Below are 9 point defects in crystals that contain ruthenium. For each, the maximum shift of a host atom and density of states near the Fermi level were calculated. The calculations used r2SCAN in the unnamed plane-wave code.

| crystal | crystal structure | defect | max. shift of a host atom (Å) | DOS within 0.4 eV of the Fermi level (states/eV per atom) |
|---|---|---|---|---|
| Ba2RuPbO6 | I4/m | O vacancy (6-fold site), cell of 29 atoms | 0.43 | 0.1 |
| RuWO4 | P-42_1m | W vacancy, cell of 23 atoms | 0.33 | 0.3 |
| Al2NiRu | P4/mmm | Ni vacancy, cell of 31 atoms | 0.05 | 0.3 |
| Al3Ru2 | I4/mmm | Al vacancy (next to 9 Al and 5 Ru), cell of 44 atoms | 0.24 | 0.3 |
| ThRu2B2 | Fddd | Th vacancy, cell of 29 atoms | 0.12 | 0.3 |
| RuO2 | rutile | C interstitial, cell of 25 atoms | 0.42 | 0.5 |
| Al7AgPt5Ru2 | R3m | Ru vacancy (site 1 of 2), cell of 44 atoms | 0.46 | 0.5 |
| Al6CoRh2Ru3 | Cmmm | Al vacancy (14-fold site), cell of 35 atoms | 0.09 | 0.6 |
| TaNbRu6 | C2/m | Ta vacancy, cell of 31 atoms | 0.12 | 1.1 |

Here the density of states near the Fermi level does not follow the maximum shift of a host atom in any clear pattern. The maximum shift of a host atom ranges from 0.05 Å for the Ni vacancy in Al2NiRu to 0.46 Å for the Ru vacancy in Al7AgPt5Ru2.